The table below gives the lattice parameter a, density of states near the Fermi level and density of 6 crystals of space group P4/mmm that contain palladium. All values were obtained from LDA calculations carried out in Quantum ESPRESSO.

| crystal | a (Å) | DOS within 0.2 eV of the Fermi level (states/eV per atom) | density (g/cm³) |
|---|---|---|---|
| FePd | 2.6397 | 0.620 | 10.5 |
| HgPd | 2.9869 | 0.251 | 15.4 |
| CoPd | 2.6067 | 1.202 | 11.1 |
| TaPd | 2.7607 | 0.715 | 15.5 |
| CdPdO2 | 3.9941 | 0.419 | 8.8 |
| NiPd | 2.6406 | 1.619 | 11.2 |

In general, the density of states near the Fermi level tends to be lower where the lattice parameter a is larger. This tendency is not without exceptions. TaPd has a larger lattice parameter a than FePd (2.7607 Å against 2.6397 Å), yet its density of states near the Fermi level is higher (0.715 states/eV per atom against 0.620 states/eV per atom). CdPdO2 shows the largest lattice parameter a (3.9941 Å) and CoPd the smallest (2.6067 Å). FePd and CoPd have almost the same lattice parameter a (2.6397 Å and 2.6067 Å) but clearly different values of the density of states near the Fermi level (0.620 states/eV per atom and 1.202 states/eV per atom).